A computational survey of shear modulus, elastic constant C12 and c-axis lattice thermal conductivity at 300 K in crystals of space group P3m1

This table collects PBEsol results for the shear modulus, elastic constant C12 and c-axis lattice thermal conductivity at 300 K of 13 crystals of space group P3m1. I performed the calculations with the unnamed plane-wave code.

```
crystal       shear modulus (GPa)  C12 (GPa)  c-axis lattice thermal conductivity at 300 K (W/(m K))
AlGaIn4N6                    63.0        107                                                   36.97
Si5Sn                        45.9         51                                                   21.25
Ga6SbP5                      42.1         50                                                    9.42
Al6Sb2AsP3                   37.4         44                                                   10.28
Al6SbAs4P                    36.7         48                                                   15.27
AlGaInAs3                    35.1         40                                                   13.87
Ga2SbAs                      34.9         35                                                   11.21
Al2Ga4Sb3As3                 34.0         39                                                   12.89
AlGaSbAs                     32.7         41                                                   10.63
AlGaInSb3                    25.5         31                                                   10.71
Cd6Te3Se2S                   13.8         39                                                    2.59
MgCd3Te2Se2                  13.2         37                                                    3.51
MgHgTe2                      12.0         33                                                    1.71
```

- I find the highest shear modulus for AlGaIn4N6 and the lowest for MgHgTe2, at 63.0 GPa and 12.0 GPa respectively.
- A higher elastic constant C12 mostly goes along with a higher shear modulus in this set.
- An exception: Cd6Te3Se2S has a higher elastic constant C12 than Ga2SbAs (39 GPa against 35 GPa), yet its shear modulus of 13.8 GPa is lower than the 34.9 GPa of Ga2SbAs.
- Averaged over the 3 crystals that contain tellurium, the shear modulus is 13.0 GPa. The remaining crystals average 38.7 GPa.